Calculations with MACE-MPA-0, carried out in MACE, yielded the elastic constant C12 and density of the 9 crystals of space group I-4m2 that contain sulfur shown in the table.

| crystal | C12 (GPa) | density (g/cm³) |
|---|---|---|
| Hg3Te2S | 19.46 | 7.323 |
| Cd3Te2S | 20.38 | 5.255 |
| Zn3Te2S | 21.24 | 5.037 |
| Mg3Te2S | 23.69 | 3.272 |
| Zn4PbS5 | 24.70 | 4.607 |
| CdHg4S5 | 27.55 | 6.618 |
| Zn4HgS5 | 28.77 | 4.818 |
| Mg6ZnS7 | 30.99 | 2.269 |
| ScBS3 | 81.03 | 2.860 |

With 7.323 g/cm³, the density of Hg3Te2S is the highest in the table. That of Mg6ZnS7, 2.269 g/cm³, is the lowest. Crystals with a higher elastic constant C12 tend to have a lower density. One departure is seen for CdHg4S5, whose elastic constant C12 of 27.55 GPa is higher than the 21.24 GPa of Zn3Te2S, while its density of 6.618 g/cm³ is higher than the 5.037 g/cm³ of Zn3Te2S. Averaged over the 3 crystals that contain mercury, the density is 6.253 g/cm³, compared with 3.883 g/cm³ for the rest of the table.